For 7 point defects in crystals that contain indium, the table gives distance to the site's neighbours, maximum gap near the Fermi level and change in volume per atom. The values come from HSE06 calculations that I run in the unnamed code.

```
crystal    crystal structure                      defect  mean distance to neighbours (Å)  max. gap near the Fermi level (eV)  change in volume (%)
InCuO2                  R-3m                     12.5% S                           2.1326                               1.718                  4.21
InP              zinc blende  Sr-doped, cell of 32 atoms                           2.8718                               1.307                  2.64
GaInTe2               I4/mcm  Ti-doped, cell of 32 atoms                           2.6180                               0.329                  1.03
CrIn2TeO8               Cmmm   N-doped, cell of 24 atoms                           1.6509                               2.228                  0.81
InCuSe2                I-42d  Sc-doped, cell of 32 atoms                           2.5839                               1.078                 -0.08
InAs                wurtzite                    12.5% Si                           2.5833                               0.294                 -0.33
In2Ge2O7                C2/m                      10% Si                           1.6333                               3.967                 -0.91
```

As a rule, though not a strict one, a crystal with a larger distance to the site's neighbours has a smaller maximum gap near the Fermi level. Compare Sr-doped InP with InAs with 12.5% Si. The distance to the site's neighbours is 2.8718 Å for Sr-doped InP and 2.5833 Å for InAs with 12.5% Si. The maximum gap near the Fermi level is 1.307 eV and 0.294 eV. So Sr-doped InP has the larger distance to the site's neighbours and yet the larger maximum gap near the Fermi level.

N-doped CrIn2TeO8 and In2Ge2O7 with 10% Si have nearly the same distance to the site's neighbours, 1.6509 Å and 1.6333 Å, but their maximum gap near the Fermi level differs clearly: 2.228 eV against 3.967 eV. The maximum gap near the Fermi level is largest for In2Ge2O7 with 10% Si, at 3.967 eV, and smallest for InAs with 12.5% Si, at 0.294 eV.